We calculated the mean nearest-neighbour distance and density of 15 crystals that contain palladium with PBEsol, using the unnamed code, and list them in the table. Unlike the other columns, the mean atomic mass is not calculated but taken from the chemical formula.

| crystal | structure | mean nearest-neighbour distance (Å) | mean atomic mass (u) | density (g/cm³) |
|---|---|---|---|---|
| LaPd3 | Cu3Au type | 2.9354 | 114.5 | 10.63 |
| ZrHfPd6 | P4/mmm | 2.7970 | 113.5 | 12.12 |
| InPd | R-3m | 2.7754 | 110.6 | 10.36 |
| LaPd2Pt3 | Cmmm | 2.7420 | 156.2 | 14.28 |
| NbPd7 | I4/mmm | 2.7269 | 104.7 | 11.77 |
| AuPd2Te6 | P-31m | 2.7167 | 130.6 | 8.92 |
| Li2Cd2Pd7Pt5 | I-42m | 2.7034 | 122.4 | 13.78 |
| CuPd5Sn6 | P-3m1 | 2.6933 | 109.0 | 9.29 |
| InNiPdSb | Pmn2_1 | 2.5824 | 100.4 | 9.38 |
| Pd3PtSe8 | R-3 | 2.5371 | 95.5 | 8.23 |
| PdPt3Se8 | R-3 | 2.5303 | 110.3 | 9.52 |
| Fe3Co10Pd | P3m1 | 2.4464 | 61.7 | 9.39 |
| Co5Pd | P-3m1 | 2.4396 | 66.8 | 9.89 |
| PdPt3Si4 | P-1 | 2.4229 | 100.5 | 11.28 |
| Ni2PdPtSi3Ge | Pm | 2.3312 | 72.0 | 8.78 |

The mean nearest-neighbour distance ranges from 2.3312 Å for Ni2PdPtSi3Ge up to 2.9354 Å for LaPd3. The mean atomic mass and the mean nearest-neighbour distance largely go together: a higher mean atomic mass usually comes with a larger mean nearest-neighbour distance. One exception is LaPd2Pt3, which has a higher mean atomic mass than LaPd3 (156.2 u against 114.5 u) but a smaller mean nearest-neighbour distance (2.7420 Å against 2.9354 Å).